Effective hole mass and effective electron mass of crystals that contain bismuth

For 6 crystals that contain bismuth, the effective hole mass and effective electron mass were calculated with LDA (VWN). The calculations were run in FLEUR MaX-R8.1, and the results are collected in the table below. The structures were not relaxed at the level used here. They were relaxed beforehand with rev-vdW-DF2. The mean atomic mass requires no calculation of the crystal. It is fixed by the composition.

| crystal | structure | mean atomic mass (u) | hole mass (mₑ) | electron mass (mₑ) |
|---|---|---|---|---|
| GeBi3SbTe7 | P3m1 | 143 | 0.080 | 0.105 |
| GeBi4Te7 | P-3m1 | 150 | 0.084 | 0.105 |
| Ca2Bi2Se5 | P-3m1 | 99 | 0.347 | 0.178 |
| GeBi2Sb2S7 | P3m1 | 80 | 0.402 | 0.199 |
| Ba2Bi2Se5 | P-3m1 | 121 | 0.508 | 0.209 |
| GeBiSb3S7 | P3m1 | 73 | 0.374 | 0.217 |

A larger effective hole mass usually goes together with a larger effective electron mass in this table. The tendency does not hold for GeBi2Sb2S7 and GeBiSb3S7. Of the two, GeBi2Sb2S7 has the larger effective hole mass, at 0.402 mₑ compared with 0.374 mₑ. Its effective electron mass, however, is smaller: 0.199 mₑ compared with 0.217 mₑ. The effective hole mass ranges from 0.080 mₑ for GeBi3SbTe7 to 0.508 mₑ for Ba2Bi2Se5.